Values of transverse speed of sound and shear modulus are given for 11 crystals that contain niobium. They were obtained from PBEsol calculations run in SIESTA 5.4.2.

```
crystal	transverse speed of sound (km/s)	shear modulus (GPa)
NbAlO4 (I-4m2)	3.840	65.33
Nb3Pt (Pm-3n)	2.773	89.32
NbO (Pm-3m)	4.683	161.24
LiNbO3 (R3c)	3.784	66.39
TaNbW2 (Pmmm)	2.255	82.05
TaNb (CsCl type)	2.067	55.07
NbCu3Te3Se (R3m)	1.889	22.09
ZrNbC2 (P4/mmm)	5.270	202.64
NbMo (CsCl type)	3.039	88.32
NbN (WC type)	5.248	228.58
K2TaNbO6 (Fm-3m)	4.662	127.60
```

Crystals with a higher shear modulus tend to have a higher transverse speed of sound. A deviation: Nb3Pt has shear modulus 89.32 GPa and transverse speed of sound 2.773 km/s, while NbAlO4 has shear modulus 65.33 GPa and transverse speed of sound 3.840 km/s. Although the shear modulus of Nb3Pt is higher, its transverse speed of sound is lower. Of the crystals listed, ZrNbC2 has the highest transverse speed of sound (5.270 km/s) and NbCu3Te3Se the lowest (1.889 km/s).